The table lists the Drude plasma energy, net spin moment per atom and basal-plane product of resistivity and mean free path of 12 crystals of three elements, calculated with PBE in VASP 6.6.1.

| crystal | structure | Drude plasma energy (eV) | net moment per atom (μB) | basal-plane product of resistivity and mean free path (×10⁻¹⁶ Ω m²) |
|---|---|---|---|---|
| NiPt2Rh | P3m1 | 6.4 | 0.5 | 4.57 |
| Co2NiIr | R-3m | 6.1 | 1.1 | 5.18 |
| Ni2PdPt | R-3m | 6.4 | 0.5 | 5.30 |
| CoPdPt | P3m1 | 6.6 | 0.9 | 5.37 |
| FeNiPt | P3m1 | 6.4 | 1.2 | 5.63 |
| FeCo2Ni | P4/mmm | 6.3 | 1.6 | 7.15 |
| AlCoNi | P3m1 | 4.5 | 0.5 | 8.66 |
| Fe2CoNi2 | I4/mmm | 5.6 | 1.7 | 9.22 |
| SrCo2P2 | I4/mmm | 4.1 | 0.2 | 10.43 |
| AlFe2Co3 | P-3m1 | 5.2 | 1.6 | 12.09 |
| Mn2NiPt | I4/mmm | 5.5 | 2.2 | 15.04 |
| TiAlSb2 | P-4m2 | 1.7 | 0.2 | 32.34 |

The basal-plane product of resistivity and mean free path ranges from 4.57 ×10⁻¹⁶ Ω m² for NiPt2Rh to 32.34 ×10⁻¹⁶ Ω m² for TiAlSb2. Crystals with a larger basal-plane product of resistivity and mean free path mostly have a lower Drude plasma energy. Compare FeNiPt with Co2NiIr: the basal-plane product of resistivity and mean free path is 5.63 ×10⁻¹⁶ Ω m² and 5.18 ×10⁻¹⁶ Ω m², so FeNiPt has the larger basal-plane product of resistivity and mean free path. The Drude plasma energy of FeNiPt (6.4 eV) is nevertheless higher than that of Co2NiIr (6.1 eV). Averaged over the 3 crystals that contain aluminium, the basal-plane product of resistivity and mean free path is 17.70 ×10⁻¹⁶ Ω m². Averaged over the others, it is 7.54 ×10⁻¹⁶ Ω m².